For 6 films that contain aluminium, we calculate the minimum direct gap, electron affinity and ionisation energy with PBE, running the calculations in CP2K, and collect the results in the table below. The atomic positions and cell shapes are relaxed beforehand with PBEsol.

```
crystal           crystal structure    film  minimum direct gap (eV)  electron affinity (eV)  ionisation energy (eV)
AlInCu2O4(11-20)               R-3m   7.7 Å                    0.204                    4.18                     4.4
Al3As2P(11-20)                 P3m1   9.9 Å                    1.032                    4.70                     5.5
GaAlAs2(11-20)                  R3m  16.1 Å                    1.176                    4.20                     5.1
ScAlN2(110)                  P4/mmm   8.6 Å                    1.361                    2.31                     3.7
Al2AsP(11-20)                  P3m1  15.7 Å                    1.676                    3.88                     5.5
AlGaB2N4(010)                    Cm   5.7 Å                    2.543                    2.88                     5.4
```

Crystals with a larger electron affinity mostly have a smaller minimum direct gap. The trend does not hold for Al3As2P(11-20) and AlInCu2O4(11-20). The electron affinity of Al3As2P(11-20) (4.70 eV) exceeds that of AlInCu2O4(11-20) (4.18 eV), while the minimum direct gap of Al3As2P(11-20) (1.032 eV) is larger than the 0.204 eV of AlInCu2O4(11-20). Between AlInCu2O4(11-20), at 0.204 eV, and AlGaB2N4(010), at 2.543 eV, lie the minimum direct gaps of all the other crystals.